**Calculated minimum optical phonon frequency and lattice parameter a of crystals of space group R3m that contain arsenic**

For 7 crystals of space group R3m that contain arsenic, the following table gives the minimum optical phonon frequency and lattice parameter a as calculated with SevenNet-0 in SevenNet 0.13.0.

| crystal | min. optical phonon at Γ (cm⁻¹) | a (Å) |
|---|---|---|
| AlAuAsI | -27.9 | 4.137 |
| Al2In2SbAs3 | 35.2 | 4.260 |
| AlInSbAs | 57.1 | 4.317 |
| Al5SbAs2P2 | 47.2 | 4.028 |
| In5SbAs2P2 | 24.3 | 4.352 |
| Ga5SbAs2P2 | 35.4 | 4.037 |
| Ga2In3As2P3 | 38.1 | 4.150 |

The minimum optical phonon frequency is highest for AlInSbAs, at 57.1 cm⁻¹, and lowest for AlAuAsI, at -27.9 cm⁻¹. The table shows no clear relation between the lattice parameter a and the minimum optical phonon frequency. The series Al5SbAs2P2 47.2 cm⁻¹, Ga5SbAs2P2 35.4 cm⁻¹, In5SbAs2P2 24.3 cm⁻¹ differs only in one element, taken from successive rows of one group, and the minimum optical phonon frequency falls throughout.

We give imaginary frequencies with a negative sign in the table. A structure with such a frequency is not stable in the form shown.